## Table of Fermi velocity and density of states near the Fermi level for crystals that contain magnesium

Calculations with LDA in GPAW yield the Fermi velocity and density of states near the Fermi level of the 10 crystals that contain magnesium in the table. The calculations start from structures relaxed earlier with r2SCAN. The column of mean atomic mass is derived from the formula rather than calculated.

| crystal | mean atomic mass (u) | mean Fermi velocity (×10⁵ m/s) | DOS within 0.2 eV of the Fermi level (states/eV per atom) |
|---|---|---|---|
| BaMg2Pb (P4/mmm) | 98.28 | 5.0 | 0.7 |
| MgCuPI (Pmm2) | 61.43 | 3.2 | 0.5 |
| SrMg2Pb (P4/mmm) | 85.86 | 6.3 | 0.5 |
| MgCoPI (Pmm2) | 60.28 | 2.3 | 0.8 |
| MgB2 (P6/mmm) | 15.31 | 8.8 | 0.2 |
| LiMg2Hg (Heusler) | 64.03 | 11.5 | 0.2 |
| LiMg2Tl (Heusler) | 64.98 | 7.8 | 0.3 |
| MgGaNi2 (Heusler) | 52.85 | 5.6 | 0.6 |
| CaMg2Pb (P4/mmm) | 73.97 | 6.6 | 0.5 |
| MgNiPI (Pmm2) | 60.22 | 3.4 | 0.8 |

A higher Fermi velocity mostly goes with a lower density of states near the Fermi level. A counterexample is BaMg2Pb, whose Fermi velocity of 5.0 ×10⁵ m/s is higher than the 3.2 ×10⁵ m/s of MgCuPI, while its density of states near the Fermi level, 0.7 states/eV per atom, is higher than the 0.5 states/eV per atom found for MgCuPI. The Fermi velocity of LiMg2Hg, 11.5 ×10⁵ m/s, is the highest in the table, and that of MgCoPI, 2.3 ×10⁵ m/s, is the lowest.